Table of maximum atomic spin moments for crystals that contain oxygen

For this report I calculated the maximum atomic spin moments of 9 crystals that contain oxygen with rSCAN, using GPAW, and the results are collected in the table. The atomic positions and cell shapes come from a relaxation that I had done before with r2SCAN. Unlike the other columns, the mean atomic mass comes from the formula and not from the calculations.

```
crystal            max. spin moment of an atom (μB)  mean atomic mass (u)
Li3Fe3NiO8 (R-3m)                             4.072                 25.00
MnSO4 (Cmcm)                                  4.496                 25.17
Li3Fe3PdO8 (R-3m)                             4.082                 28.18
Mn2SeSO8 (Amm2)                               4.476                 29.07
Li3Fe3PtO8 (R-3m)                             4.082                 34.10
Nb3VO8 (Cmmm)                                 2.118                 38.14
BaSrMn2O6 (P-6m2)                             2.785                 43.08
LaVO3 (R-3c)                                  1.759                 47.57
TiFeBi2O6 (Amm2)                              3.501                 61.77
```

Of all the crystals in the table, MnSO4 has the largest maximum atomic spin moment (4.496 μB) and LaVO3 the smallest (1.759 μB). Crystals with a higher mean atomic mass mostly have a smaller maximum atomic spin moment, though this is a tendency and not a strict rule. I noticed at least one case that does not fit. With 29.07 u, the mean atomic mass of Mn2SeSO8 is higher than the 25.00 u of Li3Fe3NiO8, but the maximum atomic spin moment of Mn2SeSO8 is larger, at 4.476 μB against 4.072 μB. The 3 crystals that contain lithium have a mean maximum atomic spin moment of 4.079 μB, while the others have a mean of 3.189 μB.